## Calculated defect formation energy, maximum shift of a host atom and outward shift of the neighbours for palladium vacancies

Calculated with PBEsol in VASP: defect formation energy, maximum shift of a host atom and outward shift of the neighbours of 13 palladium vacancies.

\begin{tabular}{lrrrrr}
\hline
crystal & crystal structure & defect & defect formation energy (eV) & max. shift of a host atom (Å) & mean outward shift of neighbours (Å) \\
\hline
Cs2PdI6 & Fm-3m & Pd vacancy, cell of 35 atoms & 3.0 & 0.380 & 0.380 \\
KPd2O3 & R-3m & Pd vacancy (6-fold site), cell of 23 atoms & 2.5 & 0.464 & 0.147 \\
Ga5Pd & I4/mcm & Pd vacancy, cell of 23 atoms & 2.1 & 0.146 & -0.105 \\
PdSeS & P2\_1/c & Pd vacancy (site 1 of 2), cell of 23 atoms & 1.6 & 0.336 & 0.086 \\
PdPtSe4 & P2\_1/c & Pd vacancy, cell of 23 atoms & 1.6 & 0.258 & 0.079 \\
SrPd2Ge2 & I4/mmm & Pd vacancy, cell of 24 atoms & 1.5 & 0.159 & -0.128 \\
ZnPd6Pb & P4/mmm & Pd vacancy (site 2 of 2), cell of 31 atoms & 1.2 & 0.117 & -0.029 \\
Pd2Si & I4/mmm & Pd vacancy, +1.5\% biaxial strain in the (001) plane, cell of 23 atoms & 1.1 & 0.051 & -0.025 \\
LaPd5 & P6/mmm & Pd vacancy (8-fold site), cell of 35 atoms & 0.9 & 0.144 & -0.092 \\
LiPd2Ge & Heusler & Pd vacancy, cell of 31 atoms & 0.8 & 0.298 & -0.147 \\
PdSb & NiAs type & Pd vacancy, cell of 31 atoms & 0.2 & 0.123 & -0.058 \\
PdPb2 & I4/mcm & Pd vacancy, cell of 23 atoms & 0.1 & 0.021 & -0.015 \\
PdO & P4\_2/mmc & Pd vacancy, cell of 31 atoms & -0.2 & 0.069 & 0.025 \\
\hline
\end{tabular}

The table shows a tendency: a higher defect formation energy goes mostly with a larger maximum shift of a host atom. The tendency does not always hold. For the Pd vacancy in Ga5Pd, the defect formation energy is higher than for the Pd vacancy in LiPd2Ge (2.1 eV against 0.8 eV), and still its maximum shift of a host atom is smaller (0.146 Å against 0.298 Å). Likewise, the Pd vacancy in Pd2Si does not follow the rule when set against the Pd vacancy in PdSb. Its defect formation energy is higher (1.1 eV against 0.2 eV), but its maximum shift of a host atom is smaller (0.051 Å against 0.123 Å). Of all entries, the Pd vacancy in Cs2PdI6 shows the highest defect formation energy (3.0 eV) and the Pd vacancy in PdO the lowest (-0.2 eV).

Energies are for neutral defects, with atoms taken from or given to the pure elements.